Using VASP 6.6.1 and PBE, we calculated the distance to the site's neighbours, substitution energy, change in volume per atom and maximum gap near the Fermi level of 9 antimony-doped crystals, and the table that follows lists them for each crystal.

```
crystal     crystal structure                                                                defect  mean distance to neighbours (Å)  substitution energy (eV)  change in volume (%)  max. gap near the Fermi level (eV)
MgZnO2                   R-3m  Sb-doped, −1.6% biaxial strain in the (0001) plane, cell of 28 atoms                             2.27                     7.621                  3.74                               2.089
ZnO                 rock salt                                            Sb-doped, cell of 54 atoms                             2.28                     2.548                  2.99                               0.624
HfSnS4                   Imma                                            Sb-doped, cell of 24 atoms                             2.49                     1.025                 12.86                               0.663
CdSO4                  Pmn2_1                                            Sb-doped, cell of 24 atoms                             2.53                     2.516                  5.60                               3.071
LaCuSO                 P4/nmm                                            Sb-doped, cell of 32 atoms                             2.58                     2.160                  2.85                               1.379
Al5GaAs3P3                 Cm                                            Sb-doped, cell of 24 atoms                             2.60                     0.855                  2.07                               1.120
ZnTe              zinc blende                                            Sb-doped, cell of 32 atoms                             2.60                     1.434                 −0.22                               0.994
Ga5AsP4                   I-4                                            Sb-doped, cell of 40 atoms                             2.60                     0.704                  1.19                               1.194
CdTe              zinc blende                                            Sb-doped, cell of 32 atoms                             2.79                     1.540                 −0.23                               0.486
```

As a rule, though not without exceptions, the crystals whose distance to the site's neighbours is larger are those whose substitution energy is lower. Not every pair follows the trend. Compare Sb-doped LaCuSO and Sb-doped HfSnS4: the distance to the site's neighbours is 2.58 Å for Sb-doped LaCuSO and 2.49 Å for Sb-doped HfSnS4, while the substitution energy is 2.160 eV and 1.025 eV, so here the substitution energy is higher for the crystal whose distance to the site's neighbours is larger. As for the substitution energy, the two ends of the range are marked by Sb-doped MgZnO2 with 7.621 eV and by Sb-doped Ga5AsP4 with 0.704 eV. Grouping the crystals gives the following means for the substitution energy: 3.711 eV for the 4 that contain oxygen, and 1.112 eV for the remainder. In what follows the defects are neutral, and the energies assume that atoms are exchanged with the pure elements.